The table lists the degree of spin polarisation near the Fermi level, net spin moment per atom, volume per atom and density of 10 crystals that contain titanium, calculated with PBEsol in VASP.

```
crystal,structure,degree of spin polarisation (%),net moment per atom (μB),volume per atom (Å³),density (g/cm³)
TiFe3O6,R3,88.6,1.0,9.66,5.4
TiAg,I4_1/amd,52.7,0.7,16.58,7.8
Ti2Ta,cubic Laves,5.9,0.5,16.76,9.1
HfTiCrN3,Imm2,18.7,0.3,9.82,9.0
TiMnCo2O6,R3,100.0,0.3,9.48,5.5
TiAlCoIr,Pmmm,36.5,0.2,13.16,10.3
TiFeTe4,P2/m,39.5,0.1,23.78,7.1
TiTaAl3Co,Amm2,16.8,0.1,14.62,7.0
TiRu2BiO6,R3,57.8,0.1,11.54,8.0
Y3TiO6,P-62m,69.6,0.1,16.80,4.1
```

Crystals with a higher density mostly have a lower degree of spin polarisation near the Fermi level. TiRu2BiO6 is an exception: its density is higher than that of TiTaAl3Co (8.0 g/cm³ against 7.0 g/cm³), yet its degree of spin polarisation near the Fermi level is higher (57.8 % against 16.8 %). Of the crystals, 4 contain oxygen. Their mean degree of spin polarisation near the Fermi level is 79.0 %, against 28.4 % for the rest.